**Crystals that contain titanium: maximum zone-centre phonon frequency without LO shift and mean nearest-neighbour distance**

This table gives maximum zone-centre phonon frequency without LO shift and mean nearest-neighbour distance for 10 crystals that contain titanium. Calculations done in SevenNet 0.13.0 at the SevenNet-l3i5 level.

| crystal | max. phonon at Γ, no LO shift (cm⁻¹) | mean nearest-neighbour distance (Å) |
|---|---|---|
| CaTi2GeO6 (Fm-3m) | 889.78 | 2.10 |
| TiSiO4 (Pmn2_1) | 856.51 | 1.83 |
| BaMgHfTiO6 (Pmmm) | 795.62 | 2.16 |
| TiTa2NbC4 (Cm) | 687.65 | 2.21 |
| Ba3HfTi2O9 (Pmm2) | 667.19 | 2.14 |
| HfTiN2F2 (P-4m2) | 595.34 | 2.04 |
| Ti2NbN3 (P-3m1) | 585.37 | 2.14 |
| TiMo3CN3 (P3m1) | 531.57 | 2.17 |
| Ti3CoPd2Ge3 (Amm2) | 267.98 | 2.49 |
| TiCu (R-3m) | 171.94 | 2.75 |

Largest value of maximum zone-centre phonon frequency without LO shift is for CaTi2GeO6 (889.78 cm⁻¹). Smallest is for TiCu (171.94 cm⁻¹). Trend: larger mean nearest-neighbour distance, lower maximum zone-centre phonon frequency without LO shift. It holds for most rows, not all.

Not all pairs follow. For BaMgHfTiO6, mean nearest-neighbour distance is 2.16 Å and maximum zone-centre phonon frequency without LO shift is 795.62 cm⁻¹. For HfTiN2F2, mean nearest-neighbour distance is 2.04 Å and maximum zone-centre phonon frequency without LO shift is 595.34 cm⁻¹. So the larger mean nearest-neighbour distance comes with the higher maximum zone-centre phonon frequency without LO shift here. Average maximum zone-centre phonon frequency without LO shift: 802.27 cm⁻¹ over the 4 crystals that contain oxygen, 473.31 cm⁻¹ over all others.